# Density of states near the Fermi level and Fermi velocity of selected crystals with the bcc structure

For 8 crystals with the bcc structure we give the density of states near the Fermi level and Fermi velocity. All values were computed with rSCAN using Quantum ESPRESSO 7.5. Structural relaxation had been carried out beforehand with PBE.

| crystal | DOS within 0.2 eV of the Fermi level (states/eV per atom) | mean Fermi velocity (×10⁵ m/s) |
|---|---|---|
| Ag | 0.27 | 14.6 |
| Mg | 0.39 | 11.7 |
| W | 0.44 | 8.2 |
| Mo | 0.55 | 8.2 |
| Nb | 1.45 | 5.8 |
| Co | 0.93 | 5.0 |
| V | 1.65 | 4.1 |
| Ru | 1.86 | 3.8 |

There is a general tendency for the density of states near the Fermi level to decrease as the Fermi velocity increases. Compare Nb with Co: the Fermi velocity is 5.8 ×10⁵ m/s and 5.0 ×10⁵ m/s respectively, so Nb has the higher Fermi velocity, yet its density of states near the Fermi level is higher (1.45 states/eV per atom against 0.93 states/eV per atom). At 14.6 ×10⁵ m/s, the Fermi velocity of Ag is the highest in the table. That of Ru, 3.8 ×10⁵ m/s, is the lowest.